The table below lists the band gap, electron affinity and ionisation energy of 6 films with (100) faces, all calculated with SCAN in GPAW 26.7.0. The geometries come from an earlier relaxation with PBEsol.

| crystal | crystal structure | film | band gap (eV) | electron affinity (eV) | ionisation energy (eV) |
|---|---|---|---|---|---|
| SiGeO4(100) | P-42_1m | 8.6 Å | 3.6 | 5.296 | 8.9 |
| AlGa2P3(100) | Imm2 | 5.8 Å | 0.7 | 5.111 | 5.8 |
| GaIn2P3(100) | I-4m2 | 10.1 Å | 1.2 | 4.202 | 5.4 |
| Al2InAs3(100) | I-4m2 | 6.2 Å | 0.4 | 4.934 | 5.3 |
| AlGaInAs3(100) | Imm2 | 8.2 Å | 1.2 | 4.022 | 5.2 |
| GaIn2As3(100) | I-4m2 | 8.4 Å | 1.1 | 3.968 | 5.1 |

Looking at the ionisation energy, the two ends of the range are SiGeO4(100) at 8.9 eV and GaIn2As3(100) at 5.1 eV. Crystals whose electron affinity is larger mostly turn out to have a higher ionisation energy as well. Al2InAs3(100) and GaIn2P3(100) are a case where the tendency fails, since Al2InAs3(100) has the larger electron affinity (4.934 eV compared with 4.202 eV) but an ionisation energy that is lower (5.3 eV compared with 5.4 eV). The 3 crystals that contain arsenic have a mean ionisation energy of 5.2 eV, whereas the others have a mean of 6.7 eV.